# Formation energy and volume per atom of crystals of space group Amm2

For 11 crystals of space group Amm2, the formation energy and volume per atom were calculated with r2SCAN+rVV10 using the unnamed plane-wave code, and the results are collected in the table below. Of the quantities tabulated, only the mean atomic mass is obtained from the formula rather than calculated.

| crystal | mean atomic mass (u) | formation energy (eV/atom) | volume per atom (Å³) |
|---|---|---|---|
| BaNb6O16 | 41.3 | -2.9984 | 13.091 |
| Ca2ZrGeO6 | 34.0 | -2.9765 | 12.674 |
| Sr3PbO4 | 66.8 | -2.5947 | 17.173 |
| Ca2NbBiO6 | 47.8 | -2.5765 | 20.621 |
| CaMgCo4O8 | 30.6 | -1.8107 | 8.900 |
| NbSn2BiO6 | 63.5 | -1.7929 | 16.151 |
| AlB2PN2 | 17.9 | -0.5424 | 12.884 |
| Sn5PbSe2S4 | 90.6 | -0.4992 | 25.680 |
| Ga2PN | 46.1 | 0.0345 | 18.004 |
| GaBPN | 31.4 | 0.1320 | 15.690 |
| GaB2As2P | 45.4 | 0.2721 | 19.988 |

Of the crystals listed, Sn5PbSe2S4 has the largest volume per atom, at 25.680 Å³, and CaMgCo4O8 the smallest volume per atom, at 8.900 Å³. Crystals with a higher mean atomic mass tend, on the whole, to have a larger volume per atom as well.

One departure from the trend involves NbSn2BiO6 and GaB2As2P. The mean atomic mass is 63.5 u for NbSn2BiO6 and 45.4 u for GaB2As2P, whereas the volume per atom is 16.151 Å³ and 19.988 Å³ respectively, so the volume per atom of NbSn2BiO6 is smaller despite its higher mean atomic mass. Likewise, Sr3PbO4 has a higher mean atomic mass than Ca2NbBiO6 (66.8 u and 47.8 u respectively), whereas its volume per atom, at 17.173 Å³, is smaller than that of Ca2NbBiO6, at 20.621 Å³.